### Calculated maximum atomic spin moment and maximum shift of a host atom of point defects in crystals that contain silicon

Using Quantum ESPRESSO at the PBEsol level, the maximum atomic spin moment and maximum shift of a host atom were computed for 8 point defects in crystals that contain silicon, and the table below reports them.

```
crystal    crystal structure                                      defect  max. spin moment of an atom (μB)  max. shift of a host atom (Å)
MgSiO3                  C2/m         Mg-on-Si antisite, cell of 30 atoms                              0.48                          0.504
Si2GeO6                   C2                Si vacancy, cell of 35 atoms                              0.78                          0.474
Si2GeN4                   Cc                Ge vacancy, cell of 27 atoms                              0.45                          0.104
Si5GeN8                  I-4            N interstitial, cell of 29 atoms                              0.22                          0.863
Si3N4                 P6_3/m            N interstitial, cell of 29 atoms                              0.20                          0.529
Hf2SiGeO8                I-4  Hf vacancy (site 1 of 2), cell of 23 atoms                              0.69                          0.565
BaTiSi3O9              P-6c2           Li interstitial, cell of 29 atoms                              0.46                          0.225
Si3Ge3N8                  R3                Ge vacancy, cell of 27 atoms                              0.48                          0.124
```

- In this table, maximum atomic spin moment and maximum shift of a host atom show no clear relation to each other.
- For the 4 entries that contain oxygen, the maximum atomic spin moment averages 0.60 μB, compared with 0.34 μB for all other entries.
- Among all entries, the Si vacancy in Si2GeO6 shows the largest maximum atomic spin moment and the N interstitial in Si3N4 the smallest maximum atomic spin moment, with values of 0.78 μB and 0.20 μB respectively.